**Calculated density, maximum atomic spin moment and mean nearest-neighbour distance for crystals of space group R3 that contain oxygen**

Using VASP and PBE, the density, maximum atomic spin moment and mean nearest-neighbour distance were calculated for 10 crystals of space group R3 that contain oxygen, as listed in the table below. Keep in mind that these calculations say nothing about whether each crystal can be made. Some are known only from calculations.

| crystal | density (g/cm³) | max. spin moment of an atom (μB) | mean nearest-neighbour distance (Å) |
|---|---|---|---|
| HfTiNi2O6 | 6.7 | 1.6 | 1.978 |
| VAl2BiO6 | 6.4 | 1.9 | 1.950 |
| ScMn2BiO6 | 6.4 | 4.0 | 2.012 |
| SrFeReAsO6 | 6.2 | 3.5 | 1.966 |
| InFe3O6 | 5.8 | 3.8 | 1.960 |
| CrFe3O6 | 5.2 | 3.7 | 1.942 |
| V2CdGeO6 | 5.2 | 1.4 | 1.924 |
| Ti2CoNiO6 | 5.0 | 2.5 | 1.919 |
| VMnCrAlO6 | 4.7 | 4.1 | 1.930 |
| V3InO6 | 2.6 | 1.2 | 1.773 |

The density ranges from 2.6 g/cm³ for V3InO6 up to 6.7 g/cm³ for HfTiNi2O6. A higher density tends to come with a larger mean nearest-neighbour distance in this table.

VAl2BiO6 and SrFeReAsO6 go against this: VAl2BiO6 has a density of 6.4 g/cm³ and SrFeReAsO6 one of 6.2 g/cm³, but the mean nearest-neighbour distance is 1.950 Å for VAl2BiO6 and 1.966 Å for SrFeReAsO6, so that of VAl2BiO6 is smaller. On average, the density comes to 4.7 g/cm³ for the 4 crystals that contain vanadium and to 5.9 g/cm³ for the remaining ones.